Films that contain magnesium: electron affinity and band gap

For 9 films that contain magnesium I have computed the electron affinity and band gap with LDA, using VASP. The results are collected in the table below.

```
crystal           crystal structure    film  electron affinity (eV)  band gap (eV)
MgGeN2(100)                  Pna2_1   8.2 Å                   3.737          1.382
Mg3ZnO4(11-20)                 P3m1   6.4 Å                   3.327          2.369
MgZn2S3(010)                     Cc   5.7 Å                   3.461          2.543
MgZn4S5(11-20)                  R3m   7.6 Å                   3.676          2.549
MgSiO3(10-11)                   R-3  11.7 Å                   2.413          3.437
MgHgSe2(11-20)                 P3m1   8.5 Å                   4.563          1.432
MgSn2Br6(10-10)               P-31m  18.2 Å                   4.174          1.778
Mg2ZnCdO4(11-20)               P3m1   8.2 Å                   4.283          1.613
MgSe(001)                 rock salt   5.4 Å                   3.358          2.396
```

I find that electron affinity and band gap tend to move in opposite directions: where the electron affinity is larger, the band gap is usually smaller. A counterexample: MgZn4S5(11-20) (electron affinity 3.676 eV, band gap 2.549 eV) and Mg3ZnO4(11-20) (electron affinity 3.327 eV, band gap 2.369 eV). The electron affinity of MgZn4S5(11-20) is larger, yet its band gap is larger.